**Table of lattice parameter a, shear modulus, Poisson's ratio and longitudinal speed of sound for crystals of space group Pnnm**

Here we collect 13 crystals of space group Pnnm and list their lattice parameter a, shear modulus, Poisson's ratio and longitudinal speed of sound. All values were calculated with PET-MAD-S 1.6, using UPET.

| crystal | a (Å) | shear modulus (GPa) | Poisson's ratio | longitudinal speed of sound (km/s) |
|---|---|---|---|---|
| OsSe2 | 4.889 | 106 | 0.24 | 5.45 |
| RuBi2 | 6.200 | 61 | 0.25 | 3.92 |
| Pd2Si | 4.346 | 33 | 0.38 | 4.42 |
| RuSe2 | 4.890 | 91 | 0.23 | 5.75 |
| FeS2 | 4.417 | 126 | 0.17 | 8.04 |
| TiMoN2 | 4.981 | 155 | 0.25 | 8.02 |
| RuP2 | 5.123 | 122 | 0.15 | 6.95 |
| RuAs2 | 5.452 | 116 | 0.18 | 6.05 |
| FeTe2 | 5.222 | 75 | 0.18 | 4.88 |
| Mg3Al2S6 | 6.054 | 26 | 0.29 | 6.11 |
| Zn2C | 4.730 | 69 | 0.28 | 5.92 |
| HfMoN2 | 5.128 | 172 | 0.26 | 6.81 |
| RuMoN2 | 4.881 | 126 | 0.31 | 6.96 |

On the whole, shear modulus and longitudinal speed of sound move in the same direction here. Crystals with a higher shear modulus mostly show a higher longitudinal speed of sound. A counterexample is OsSe2, which has a higher shear modulus than Mg3Al2S6 (106 GPa against 26 GPa) and still a longitudinal speed of sound that is lower (5.45 km/s against 6.11 km/s). The shear modulus runs from 26 GPa for Mg3Al2S6 up to 172 GPa for HfMoN2.